### Table of electron affinity, ionisation energy and band gap for films with (11-20) faces

Here is what I got for 10 films with (11-20) faces. The table lists their electron affinity, ionisation energy and band gap, all calculated with HSEsol in the unnamed code. The structures were relaxed beforehand with PBE, not with the method used for these values.

```
crystal             crystal structure    film  electron affinity (eV)  ionisation energy (eV)  band gap (eV)
AlInO3(11-20)                     R3m   6.6 Å                    4.57                     7.6            3.0
CsKPtBr3Cl3(11-20)                R3m   3.7 Å                    4.23                     7.4            3.2
AlIn4Sb3As2(11-20)                R3m   6.8 Å                    4.37                     5.2            0.8
HgZnTe2(11-20)                    R3m  11.3 Å                    4.09                     5.6            1.5
AlInCu2O4(11-20)                P-3m1   4.7 Å                    3.84                     5.3            1.5
CoAgO2(11-20)                P6_3/mmc   4.3 Å                    4.31                     5.7            1.4
SnPb4Te2Se3(11-20)                R3m   8.9 Å                    3.66                     5.1            1.4
MgZn2O3(11-20)                   P3m1   4.9 Å                    3.28                     6.7            3.4
CdHgTeSe(11-20)                  P3m1  11.4 Å                    4.28                     5.7            1.5
Ga3SbAs2(11-20)                  P3m1   4.2 Å                    3.68                     5.5            1.9
```

The ionisation energy and the band gap follow each other fairly well: a higher ionisation energy mostly means a larger band gap, with some exceptions. I'd point to CoAgO2(11-20) and AlInCu2O4(11-20) as one exception. The ionisation energy is 5.7 eV for CoAgO2(11-20) and 5.3 eV for AlInCu2O4(11-20), while the band gap is 1.4 eV for CoAgO2(11-20) and 1.5 eV for AlInCu2O4(11-20), so the band gap of CoAgO2(11-20) is smaller despite its higher ionisation energy.